Table of minimum direct gap and ionisation energy for films that contain rubidium

Below are 10 films that contain rubidium with their minimum direct gap and ionisation energy, all computed with r2SCAN using VASP 6.6.1.

| crystal | crystal structure | film | minimum direct gap (eV) | ionisation energy (eV) |
|---|---|---|---|---|
| RbO(100) | Immm | 8.3 Å | 1.451 | 2.00 |
| RbPb2AsBr2(11-20) | P-6m2 | 6.4 Å | 0.881 | 4.62 |
| RbKS3(100) | Cmc2_1 | 14.7 Å | 1.678 | 4.79 |
| RbYS2(11-20) | R-3m | 4.1 Å | 3.494 | 5.43 |
| RbBr(110) | rock salt | 7.4 Å | 4.273 | 5.55 |
| Rb2ICl(110) | P4/mmm | 5.8 Å | 4.463 | 5.60 |
| RbI(001) | – | 8 Å, Rb at the surface | 4.511 | 5.84 |
| Rb2SiI5Br(100) | I4mm | 7.9 Å | 1.054 | 6.00 |
| RbKIBr(110) | P4/mmm | 6.9 Å | 4.812 | 6.04 |
| Rb2SiF6(110) | Fm-3m | 12.2 Å | 7.706 | 8.51 |

The highest ionisation energy belongs to Rb2SiF6(110), at 8.51 eV, and the lowest ionisation energy to RbO(100), at 2.00 eV. In this table, a larger minimum direct gap usually comes with a higher ionisation energy. The tendency fails for RbYS2(11-20) compared with Rb2SiI5Br(100). Its minimum direct gap is larger (3.494 eV against 1.054 eV), but its ionisation energy is lower (5.43 eV against 6.00 eV).